This entry collects the Young's modulus and electronic permittivity of 12 crystals that contain silicon. The values are results of PBE calculations performed with VASP.

| crystal | structure | Young's modulus (GPa) | electronic relative permittivity |
|---|---|---|---|
| SiO2 | R32 | 71.83 | 2.11 |
| SiO2 | P4_12_12 | 64.15 | 2.22 |
| HfSiO4 | F-43m | 62.61 | 2.23 |
| SiCO4 | F-43m | 185.74 | 2.33 |
| SiSb2O7 | P6_3/m | 48.38 | 3.77 |
| HfSiO4 | I4_1/amd | 274.47 | 3.93 |
| Si2GeSnO8 | Pmmm | 324.61 | 4.06 |
| Si3N4 | Fd-3m | 581.55 | 5.29 |
| Si3Ge3N8 | R-3m | 476.72 | 6.10 |
| SiGe5N8 | R-3m | 407.46 | 6.72 |
| SiC2 | P3m1 | 466.86 | 7.09 |
| SiC | P6_3mc | 432.31 | 7.12 |

- The electronic permittivity ranges from 2.11 for SiO2 (R32) to 7.12 for SiC.
- The Young's modulus generally increases with the electronic permittivity. Where the electronic permittivity is higher, the Young's modulus is for the most part higher too.
- An exception is found in SiSb2O7 and SiO2 (R32). The electronic permittivity of SiSb2O7 is higher (3.77 against 2.11), but its Young's modulus, at 48.38 GPa, is lower than that of SiO2 (R32), at 71.83 GPa.